For this exercise, 8 point defects in crystals that contain tin were calculated with PBEsol in VASP, and the table gives their change in volume per atom, distance to the site's neighbours and density of states near the Fermi level.

| crystal | crystal structure | defect | change in volume (%) | mean distance to neighbours (Å) | DOS within 0.4 eV of the Fermi level (states/eV per atom) |
|---|---|---|---|---|---|
| YAuSn | P6_3mc | 8.33% Cd | 0.4 | 2.967 | 0.26 |
| Cd6SnSb | P4/mmm | 4.17% Pb | 1.2 | 3.233 | 0.34 |
| In2AuSn2 | Aea2 | 16.7% Zn | 0.0 | 2.838 | 0.42 |
| Hf2SnC | P6_3/mmc | In-doped, cell of 32 atoms | 0.2 | 3.180 | 0.34 |
| SiGeSn2 | R3m | 25% Sb | 1.7 | 2.621 | 0.27 |
| Mn3Sn | P6_3/mmc | 16.7% Pb | 0.9 | 2.736 | 1.10 |
| HgPtSn | half-Heusler | Ni-doped, cell of 24 atoms | −1.8 | 2.663 | 0.44 |
| Sn | I4_1/amd | 6.25% Pb | 1.3 | 3.147 | 0.50 |

If we sort the crystals by density of states near the Fermi level, the change in volume per atom goes up and down without a clear pattern. The highest density of states near the Fermi level in the table is that of Mn3Sn with 16.7% Pb, at 1.10 states/eV per atom. At the other end stands YAuSn with 8.33% Cd, with 0.26 states/eV per atom.